### Calculated band gaps for crystals of space group P-42m

The table below lists the band gaps of 11 crystals of space group P-42m, calculated with PBEsol in FLEUR. Structural relaxation was done separately, with PBE, prior to the calculations reported here. No calculation lies behind the mean atomic mass, which is determined by the composition given in the formula.

| crystal | mean atomic mass (u) | band gap (eV) |
|---|---|---|
| In4SbAsP2 | 90 | 0.00 |
| Zr2HfTiO8 | 45 | 3.35 |
| MgZn2SnO4 | 42 | 0.72 |
| Y2GaInN4 | 52 | 0.38 |
| Ga4SbAs2P | 73 | 0.00 |
| ZrHf2TiO8 | 52 | 3.34 |
| Al2GaInN4 | 37 | 1.73 |
| Si6SnPb | 62 | 0.00 |
| Al5Ga3Au4 | 94 | 0.00 |
| Al5Au4Sn3 | 107 | 0.00 |
| ZnCdHg2S4 | 88 | 0.24 |

Crystals with a larger band gap tend to have a lower mean atomic mass, though the trend is not strict. Compare Zr2HfTiO8 with Al2GaInN4. The former has the larger band gap, 3.35 eV against 1.73 eV, but its mean atomic mass is higher, 45 u against 37 u. Another departure from the trend appears with ZrHf2TiO8 and MgZn2SnO4. Although the band gap of ZrHf2TiO8 is larger (3.34 eV compared with 0.72 eV for MgZn2SnO4), its mean atomic mass (52 u) is higher than that of MgZn2SnO4 (42 u). Averaged over the 3 crystals that contain oxygen, the band gap is 2.47 eV, against 0.29 eV for the rest.